Point defects in crystals that contain cadmium, calculated maximum shift of a host atom and outward shift of the neighbours

This table holds calculated maximum shift of a host atom and outward shift of the neighbours for 9 point defects in crystals that contain cadmium. The calculations used Stillinger-Weber and were run in LAMMPS 22 Jul 2025.

| crystal | crystal structure | defect | max. shift of a host atom (Å) | mean outward shift of neighbours (Å) |
|---|---|---|---|---|
| Cd4Te3Se | P-43m | Cd vacancy, cell of 31 atoms | 0.5 | −0.34 |
| Zn2CdS3 | P3m1 | Zn vacancy (site 1 of 4), cell of 35 atoms | 0.3 | −0.32 |
| Zn3Cd3SeS5 | P3m1 | Zn-on-Cd antisite (site 3 of 3), cell of 36 atoms | 0.1 | −0.12 |
| CdZnS2 | P3m1 | S vacancy (next to 3 Cd and 1 Zn), cell of 35 atoms | 0.1 | −0.08 |
| ZnCdSeS | P3m1 | S-on-Se antisite, +1% biaxial strain in the (0001) plane, cell of 36 atoms | 0.1 | −0.07 |
| Cd4TeSeS2 | R3m | Se-on-S antisite (site 2 of 2), cell of 32 atoms | 0.1 | 0.05 |
| Cd4Se3S | P-43m | S-on-Se antisite, cell of 32 atoms | 0.1 | −0.06 |
| Cd5HgS6 | P3m1 | Hg-on-Cd antisite (site 3 of 5), cell of 36 atoms | 0.0 | 0.01 |
| CdHg3Te4 | Pmm2 | Cd-on-Hg antisite (site 1 of 4), cell of 32 atoms | 0.0 | 0.01 |

A larger maximum shift of a host atom tends to go with a smaller outward shift of the neighbours. This is a tendency, not a strict rule. Compare the Se-on-S antisite in Cd4TeSeS2 with the Hg-on-Cd antisite in Cd5HgS6. The maximum shift of a host atom is 0.1 Å for the Se-on-S antisite in Cd4TeSeS2 and 0.0 Å for the Hg-on-Cd antisite in Cd5HgS6. The outward shift of the neighbours is 0.05 Å for the Se-on-S antisite in Cd4TeSeS2 and 0.01 Å for the Hg-on-Cd antisite in Cd5HgS6, so the Se-on-S antisite in Cd4TeSeS2 has the larger outward shift of the neighbours despite its larger maximum shift of a host atom. The largest outward shift of the neighbours is found for the Se-on-S antisite in Cd4TeSeS2, with 0.05 Å. The smallest is found for the Cd vacancy in Cd4Te3Se, with −0.34 Å.